### Films that contain sulfur, computed ionisation energy, electron affinity and band gap

Below are 7 films that contain sulfur. For each, ionisation energy, electron affinity and band gap were calculated with PBEsol, using SIESTA. The crystal structures were relaxed beforehand with LDA, a different method.

```
crystal       crystal structure    film  ionisation energy (eV)  electron affinity (eV)  band gap (eV)
Zn3SeS2(100)               Imm2   7.6 Å                   5.978                   3.194            2.8
MgS(10-10)               P6_3mc  10.3 Å                   5.949                   3.349            2.6
ZrSnS4(110)                Imma   5.1 Å                   5.790                   4.905            0.9
Au4S3O3(100)                 C2  17.1 Å                   5.781                   5.568            0.2
MgZn2S3(010)                 Cc   5.7 Å                   5.677                   2.780            2.9
Pb2SeS(010)                C2/m   4.2 Å                   4.674                   3.051            1.6
Ge5Te4S(010)                 Cm   4.1 Å                   4.470                   3.937            0.5
```

Sorted by band gap, the crystals show a mostly falling electron affinity. A crystal with a larger band gap usually has a smaller electron affinity. Zn3SeS2(100) does not follow this. Its band gap is larger than that of Pb2SeS(010), 2.8 eV against 1.6 eV. Yet its electron affinity is larger: 3.194 eV against 3.051 eV.